A table of band gap, effective electron mass and effective hole mass for crystals that contain selenium

The band gap, effective electron mass and effective hole mass given below for 7 crystals that contain selenium come from calculations with r2SCAN+D3(BJ) in the unnamed code.

| crystal | structure | band gap (eV) | electron mass (mₑ) | hole mass (mₑ) |
|---|---|---|---|---|
| BiSb3Se4S2 | Pm | 0.389 | 0.15 | 0.234 |
| ZnCd3TeSe3 | R3m | 1.086 | 0.10 | 0.247 |
| Ba2HfSe4 | I4/mmm | 0.811 | 0.23 | 0.764 |
| Zn5CdTe5Se | P3m1 | 0.930 | 0.15 | 0.343 |
| Sb4Se3S3 | P2/m | 0.323 | 0.19 | 0.448 |
| SiSe2 | CdI2 type | 0.734 | 0.32 | 0.369 |
| Lu4TeSeC2 | R3m | 0.312 | 0.39 | 0.607 |

Lu4TeSeC2 stands out with the largest effective electron mass, 0.39 mₑ, whereas the smallest value, 0.10 mₑ, is found for ZnCd3TeSe3. There is a general tendency for the effective hole mass to be larger where the effective electron mass is larger. BiSb3Se4S2 and ZnCd3TeSe3 run against this tendency. Although the effective electron mass of BiSb3Se4S2 is larger, 0.15 mₑ as against 0.10 mₑ, its effective hole mass (0.234 mₑ) is smaller than that of ZnCd3TeSe3 (0.247 mₑ).